Mean nearest-neighbour distance and in-plane Young's modulus of sheets that contain gallium

The table lists mean nearest-neighbour distance and in-plane Young's modulus for 7 sheets that contain gallium. All values were calculated with MACE-MPA-0 in MACE 0.3.16.

| crystal | mean nearest-neighbour distance (Å) | in-plane Young's modulus (N/m) |
|---|---|---|
| CrGaS2Cl2 | 2.402 | 66 |
| GaBiTe2Se | 2.644 | 45 |
| Al3GaTeSeS2 | 2.434 | 50 |
| Ga3InSe4 | 2.525 | 58 |
| Ga4TeSeS2 | 2.424 | 53 |
| GaSe | 2.485 | 64 |
| GaTe | 2.591 | 50 |

The mean nearest-neighbour distance is largest for GaBiTe2Se (2.644 Å) and smallest for CrGaS2Cl2 (2.402 Å). Crystals with a larger mean nearest-neighbour distance mostly have a lower in-plane Young's modulus. Compare Ga3InSe4 and Al3GaTeSeS2. For Ga3InSe4, the mean nearest-neighbour distance is 2.525 Å, for Al3GaTeSeS2 it is 2.434 Å. So the mean nearest-neighbour distance of Ga3InSe4 is larger. But the in-plane Young's modulus of Ga3InSe4, 58 N/m, is higher than that of Al3GaTeSeS2, 50 N/m.